### Formation energy, minimum direct gap and bulk modulus of crystals that contain nitrogen

The table below lists the formation energy, minimum direct gap and bulk modulus of 8 crystals that contain nitrogen, all calculated with LDA in CP2K.

```
crystal	structure	formation energy (eV/atom)	minimum direct gap (eV)	bulk modulus (GPa)
Sc2AlN3	I-4m2	-1.848	2.29	168.9
B2PN	P3m1	-0.478	1.24	228.9
KYMgN2	P-4m2	-0.876	1.65	44.5
ScAl3N4	P-43m	-1.739	3.67	187.4
B3PN2	I-4m2	-0.799	1.56	280.4
GaBN2	R3m	-0.809	3.50	255.2
ScNO4	I4_1/amd	-1.791	3.44	157.2
Sn3N4	P6_3/m	-0.005	0.63	130.0
```

In this table, the bulk modulus and the formation energy showed no clear relation. We compared the 3 crystals that contain boron with the rest: their mean bulk modulus was 254.8 GPa, compared with 137.6 GPa for the others. The highest bulk modulus in the table was found for B3PN2 (280.4 GPa), the lowest bulk modulus for KYMgN2 (44.5 GPa).